# Crystals that contain beryllium: volume per atom, formation energy and density

Using SevenNet-0 in SevenNet, we obtained the volume per atom, formation energy and density of 11 crystals that contain beryllium. The table shows them. The mean atomic mass is not a calculated result. It follows from the formula.

```
crystal        structure  volume per atom (Å³)  mean atomic mass (u)  formation energy (eV/atom)  density (g/cm³)
BeO             P4_2/mnm                 7.263                    13                     −2.7636             2.86
MgBeO2              P3m1                 9.597                    16                     −2.5374             2.83
CaBe3O4             Amm2                 9.817                    16                     −2.5107             2.77
Be3CuO4             Amm2                 8.421                    19                     −2.0958             3.81
ZnBeO2             I-42d                 9.302                    27                     −2.0954             4.75
ZnBeO2              P3m1                 9.623                    27                     −1.9664             4.59
BeSiN2             I-42d                 8.459                    16                     −1.2737             3.20
BeFeCoSi           F-43m                 9.726                    38                     −0.5165             6.48
ZnBeS2              R-3m                14.410                    35                     −0.5129             3.99
Be2Fe2CoNiSi2      P-4m2                 9.782                    38                     −0.4986             6.44
Ta2Be             I4/mcm                15.070                   124                     −0.1883            13.62
```

- The largest volume per atom in the table belongs to Ta2Be (15.070 Å³). The smallest volume per atom belongs to BeO (7.263 Å³).
- In most cases, a larger volume per atom goes with a higher mean atomic mass.
- Compare CaBe3O4 with ZnBeO2 (I-42d). The volume per atom of CaBe3O4 is larger, at 9.817 Å³ against 9.302 Å³. But its mean atomic mass is lower, at 16 u against 27 u.
- For the 6 crystals that contain oxygen, the volume per atom averages 9.004 Å³. The remaining crystals average 11.489 Å³.